### Calculated band gaps for crystals that contain magnesium

In this example, VASP and r2SCAN were used to calculate the band gaps for 15 crystals that contain magnesium, and the results are collected in the table below. One detail to keep in mind is that the crystal structures were relaxed with r2SCAN+D3(BJ) before these calculations were made. Only the mean atomic mass is not calculated here. It is simply derived from the formula of each crystal. These results do not tell us which of the crystals can be made. Some of them have only ever existed on paper.

| crystal | mean atomic mass (u) | band gap (eV) |
|---|---|---|
| Mg2In2Te2O3 (P-3m1) | 65 | 0.0 |
| MgSn5O6 (Cm) | 59 | 0.9 |
| MgSe2 (P6_3/mmc) | 61 | 0.0 |
| MgSnO2 (P4mm) | 44 | 1.8 |
| Mg2In2Te2S3 (P-3m1) | 70 | 1.5 |
| MgCl2 (CdI2 type) | 32 | 6.4 |
| MgSn5O6 (P4mm) | 59 | 0.6 |
| MgSe2 (Pa-3) | 61 | 2.1 |
| Mg3ICl5 (P31m) | 42 | 5.5 |
| MgI2 (CdI2 type) | 93 | 4.1 |
| Mg2In2Te2Se3 (P-3m1) | 86 | 1.6 |
| Mg2SO4 (P2/c) | 21 | 1.0 |
| MgSe2 (CdI2 type) | 61 | 0.0 |
| Mg2CdSn5O8 (Pm) | 55 | 0.3 |
| Mg3I5Cl (P31m) | 83 | 4.3 |

A first guess might be that mean atomic mass and band gap go together, but in this table they show no clear relation. Splitting the table into two groups helps. Those that contain chlorine, 3 crystals in all, average 5.4 eV in band gap, compared with 1.2 eV for the rest. Consider the series Mg2In2Te2O3 0.0 eV, Mg2In2Te2S3 1.5 eV, Mg2In2Te2Se3 1.6 eV. From one crystal to the next, a single element is replaced by the one below it in the same group, and each time the band gap increases.